Notes on mean nearest-neighbour distance and density of crystals of space group P-6m2 that contain silicon

This table holds the mean nearest-neighbour distance and density of 7 crystals of space group P-6m2 that contain silicon, calculated with CHGNet 0.3.0 in the chgnet package. The mean atomic mass needs no calculation beyond the formula itself.

| crystal | mean nearest-neighbour distance (Å) | density (g/cm³) | mean atomic mass (u) |
|---|---|---|---|
| Y2Sc2Si3 | 2.6449 | 3.3 | 50.3 |
| SiGe | 2.4140 | 3.8 | 50.4 |
| Fe2SiSn | 2.4147 | 7.1 | 64.6 |
| Co4SiGe | 2.3270 | 8.4 | 56.1 |
| Pd4SiGe | 2.5755 | 9.7 | 87.7 |
| Ru4SiGe | 2.4903 | 10.2 | 84.2 |
| Pt4SiGe | 2.5575 | 15.6 | 146.8 |

Of all entries, Y2Sc2Si3 comes out with the largest mean nearest-neighbour distance (2.6449 Å). The smallest mean nearest-neighbour distance is that of Co4SiGe, at 2.3270 Å. I see no clear relation between mean nearest-neighbour distance and mean atomic mass in this table.